Results for crystals of four elements (volume per atom, maximum atomic spin moment and band gap on the k-point mesh)

What follows are calculated volume per atom, maximum atomic spin moment and band gap on the k-point mesh for 7 crystals of four elements. I did the calculations in VASP at the PBE+U level. Gaps under 0.1 eV are given as zero. I added the mean atomic mass for comparison, but it comes straight from the formula rather than from the calculations.

| crystal | volume per atom (Å³) | max. spin moment of an atom (μB) | mean atomic mass (u) | gap on the k-point mesh (eV) |
|---|---|---|---|---|
| Mn3Ni4AgO12 (R-3) | 9.9 | 3.50 | 35 | 0.00 |
| VGa2Ni3O8 (R-3m) | 10.5 | 1.77 | 35 | 1.46 |
| MnCo2MoO8 (C2/m) | 12.3 | 3.02 | 33 | 0.15 |
| Li4VAg3O6 (R3) | 12.5 | 0.00 | 36 | 0.83 |
| K4FeNi3F12 (Cmmm) | 13.8 | 3.77 | 31 | 2.80 |
| Ba2InNiO5 (Fmmm) | 16.0 | 1.67 | 59 | 0.00 |
| BaNaVO4 (P3m1) | 16.0 | 0.00 | 39 | 3.73 |

As far as I can see, maximum atomic spin moment tends to drop as mean atomic mass rises in this set. Compare Ba2InNiO5 with Li4VAg3O6. The mean atomic mass of Ba2InNiO5 is 59 u, that of Li4VAg3O6 36 u, but the maximum atomic spin moment of Ba2InNiO5, 1.67 μB, is larger than that of Li4VAg3O6, 0.00 μB. Among the 3 crystals that contain vanadium, the mean maximum atomic spin moment is 0.59 μB, compared with 2.99 μB for the remaining ones.

One caveat: calculations of this sort cannot confirm that every crystal here can be made, and some are only known on paper.